The table lists the lattice parameter a and minimum direct gap of 8 crystals of space group Imm2 that contain arsenic, calculated with PBE+D3(BJ) in GPAW. We obtain the mean atomic mass from the formula, not from the calculations.

```
crystal,mean atomic mass (u),a (Å),minimum direct gap (eV)
AlB3As4,44.9,3.5146,0.7
Al2BAs2P,40.9,3.6698,0.6
Ga3AsP2,57.7,3.9291,1.2
Al2GaAs2P,50.8,3.9715,1.7
Al4GaAs5,55.2,4.0195,1.5
Al2InAs2P,58.3,4.0630,1.5
Al3SbAs2,58.8,4.1240,1.1
Al3Sb2As,66.6,4.2357,1.2
```

Al3Sb2As has the largest lattice parameter a in the table, 4.2357 Å, and AlB3As4 the smallest, 3.5146 Å. The table shows a tendency for the lattice parameter a to increase with the mean atomic mass. AlB3As4 and Al2BAs2P go against this tendency: AlB3As4 has the higher mean atomic mass (44.9 u against 40.9 u), yet its lattice parameter a is smaller (3.5146 Å against 3.6698 Å).